Calculations with LDA in VASP gave the elastic constant C11, band gap and formation energy of 7 crystals that contain oxygen, which are collected in the table below.

| crystal | structure | C11 (GPa) | band gap (eV) | formation energy (eV/atom) |
|---|---|---|---|---|
| LaScO3 | P-6m2 | 164.05 | 1.38 | -3.56 |
| LaLuO3 | P3m1 | 241.48 | 4.11 | -3.89 |
| TiBiO3 | cubic perovskite | 338.79 | 0.00 | -2.38 |
| Zn4TeO7 | F-43m | 175.21 | 0.00 | -1.53 |
| AlAuO2 | R-3m | 341.19 | 0.76 | -2.24 |
| MgZnGe2O6 | R3 | 382.56 | 3.18 | -2.26 |
| Sr2TiMnO6 | P4/mmm | 377.45 | 0.00 | -3.12 |

The values did not reveal any clear connection between the formation energy and the elastic constant C11. The highest elastic constant C11 in the table was that of MgZnGe2O6 (382.56 GPa), and the lowest was that of LaScO3 (164.05 GPa).